Calculations with PBEsol in VASP 6.6.1 provided the density, mean nearest-neighbour distance and formation energy of 13 crystals that contain niobium, which are summarized in the table below. The mean atomic mass requires no calculation of the crystal. It is obtained from the formula alone.

| crystal | structure | density (g/cm³) | mean nearest-neighbour distance (Å) | mean atomic mass (u) | formation energy (eV/atom) |
|---|---|---|---|---|---|
| TaNb2VS10 | Cm | 3.796 | 2.301 | 53 | -0.58 |
| NbMoSi4 | Cmme | 5.995 | 2.623 | 50 | -0.57 |
| Nb2Al2CN3 | Cmmm | 6.144 | 2.112 | 37 | -0.86 |
| NbV3N5 | Cm | 6.152 | 1.973 | 35 | -1.15 |
| HfNbMo2O8 | P2 | 6.393 | 2.006 | 49 | -2.40 |
| NbCoNiSi2 | I-4m2 | 7.054 | 2.330 | 53 | -0.63 |
| Ti2TaNbB8 | Pmmm | 7.240 | 1.974 | 38 | -0.96 |
| Li2TaNb3In2N8 | C222 | 7.976 | 2.139 | 51 | -0.71 |
| ZrNbNi2 | Pm | 8.267 | 2.552 | 75 | -0.28 |
| HfNb5B4 | P4/m | 9.007 | 2.213 | 69 | -0.66 |
| TiNb5W2C4 | Pm | 9.734 | 2.138 | 77 | -0.50 |
| TaNbSb2 | Pc | 10.392 | 2.770 | 129 | -0.11 |
| Ta3Nb4WC4 | P3m1 | 11.714 | 2.167 | 96 | -0.55 |

When the crystals are compared pairwise, the one with the higher density mostly has the higher mean atomic mass too. An exception is found in Ti2TaNbB8 and TaNb2VS10. The density is 7.240 g/cm³ for Ti2TaNbB8 and 3.796 g/cm³ for TaNb2VS10, so Ti2TaNbB8 has the higher density, while its mean atomic mass, 38 u, is lower than that of TaNb2VS10, 53 u. The lower density of TaNb2VS10 comes entirely from the room its atoms occupy. Its volume per atom is 23.066 Å³, whereas that of Ti2TaNbB8 is 8.716 Å³, and this more than offsets the heavier atoms of TaNb2VS10, because density is mean atomic mass divided by volume per atom. Of all entries, TaNb2VS10 shows the lowest density, 3.796 g/cm³, and Ta3Nb4WC4 the highest, 11.714 g/cm³. The mean density is 7.227 g/cm³ for the crystals outside the group of 3 that contain carbon, and 9.197 g/cm³ within that group.